Here we look at 10 crystals of the CdI2 type. For each one the table gives lattice parameter c, mean nearest-neighbour distance and density, calculated with PET-MAD-S 1.6+D3(BJ) using UPET.

```
crystal  c (Å)  mean nearest-neighbour distance (Å)  density (g/cm³)
PtO2     4.082                                 2.03             11.0
ZrS2     5.789                                 2.57              3.8
CdCl2    5.839                                 2.64              4.1
HfS2     5.856                                 2.54              6.0
SnS2     5.914                                 2.57              4.4
SiSe2    6.106                                 2.46              4.8
ZrSe2    6.114                                 2.69              5.4
HfSe2    6.210                                 2.66              7.4
BaI2     6.753                                 3.44              4.3
PbI2     7.089                                 3.24              6.0
```

The lattice parameter c is largest for PbI2 (7.089 Å) and smallest for PtO2 (4.082 Å). For most crystals here, the lattice parameter c and the mean nearest-neighbour distance change in the same direction. A larger lattice parameter c usually comes with a larger mean nearest-neighbour distance. The tendency does not hold everywhere. Take SiSe2 and CdCl2. The lattice parameter c of SiSe2 is 6.106 Å and that of CdCl2 is 5.839 Å, so SiSe2 has the larger lattice parameter c. Even so, the mean nearest-neighbour distance of SiSe2 is smaller than that of CdCl2, 2.46 Å compared with 2.64 Å.